### Calculated quasiparticle mass enhancement and maximum lasting d-shell moment for crystals of space group P4/mmm that contain cobalt

This entry lists 10 crystals of space group P4/mmm that contain cobalt together with their quasiparticle mass enhancement and maximum lasting d-shell moment, which I obtained from PBEsol+DMFT calculations in w2dynamics. The crystal structures were relaxed beforehand with r2SCAN, not with the method used here. The DMFT results are for the paramagnetic state at 600 K.

```
crystal      mass enhancement  max. lasting moment of a d shell (μB)
Ca2Co2O5                  5.0                                  1.981
HfVCo2                    2.3                                  1.127
Ti4Al3CoCu8               1.6                                  0.924
CdCo2Si                   1.5                                  0.192
Al4GaCo5                  1.4                                  0.176
In4CoPd                   1.4                                  0.395
In2Co                     1.4                                  0.215
NbAl5Co4                  1.4                                  0.205
CoW                       1.3                                  0.157
Al4CoNi                   1.2                                  0.159
```

Ca2Co2O5 has the largest quasiparticle mass enhancement in the table, 5.0, and Al4CoNi the smallest, 1.2. I see the quasiparticle mass enhancement and the maximum lasting d-shell moment rising together in most cases: a crystal with a larger quasiparticle mass enhancement usually has a larger maximum lasting d-shell moment. Compare CdCo2Si with In4CoPd: the first has the larger quasiparticle mass enhancement (1.5 against 1.4) and still the smaller maximum lasting d-shell moment (0.192 μB against 0.395 μB).